Density of states near the Fermi level and Fermi velocity for crystals that contain platinum

For 13 crystals that contain platinum, the density of states near the Fermi level and Fermi velocity were calculated with PBEsol in FLEUR. The values are given below. Prior to these calculations, all structures had been relaxed with r2SCAN. The mean atomic mass requires no calculation beyond the formula.

| crystal | structure | mean atomic mass (u) | DOS within 0.2 eV of the Fermi level (states/eV per atom) | mean Fermi velocity (×10⁵ m/s) |
|---|---|---|---|---|
| NiPtRu2 | Pmmm | 113.98 | 1.452 | 2.905 |
| NbPt | NiAs type | 143.99 | 1.022 | 3.409 |
| ZrNbPt2 | Amm2 | 143.57 | 0.578 | 3.736 |
| PtRhMo2 | Pmm2 | 122.47 | 0.579 | 5.191 |
| PtRu | P4/nmm | 148.07 | 0.872 | 5.285 |
| LaPt | Cmcm | 167.00 | 0.738 | 5.431 |
| NiPtSi2 | P4mm | 77.49 | 0.266 | 5.566 |
| MnPt2Sn | Heusler | 140.95 | 0.512 | 6.608 |
| Al2Pt | antifluorite | 83.01 | 0.391 | 9.979 |
| PtS | rock salt | 113.57 | 0.491 | 10.433 |
| Pt2TeSe | P4/mmm | 149.18 | 0.543 | 10.464 |
| Ga2Pt | antifluorite | 111.51 | 0.387 | 10.476 |
| In2Pt | antifluorite | 141.57 | 0.385 | 11.241 |

Where the Fermi velocity is higher, the density of states near the Fermi level is mostly lower. Against the tendency, the density of states near the Fermi level of Pt2TeSe is higher than that of NiPtSi2 (0.543 states/eV per atom against 0.266 states/eV per atom), although Pt2TeSe has the higher Fermi velocity (10.464 ×10⁵ m/s against 5.566 ×10⁵ m/s). A further exception is found for PtRu and ZrNbPt2: PtRu has the higher Fermi velocity (5.285 ×10⁵ m/s against 3.736 ×10⁵ m/s), yet its density of states near the Fermi level is higher than that of ZrNbPt2 (0.872 states/eV per atom against 0.578 states/eV per atom). In the series Al2Pt 9.979 ×10⁵ m/s, Ga2Pt 10.476 ×10⁵ m/s, In2Pt 11.241 ×10⁵ m/s, one element is replaced by the next one down its group, and the Fermi velocity rises at each step.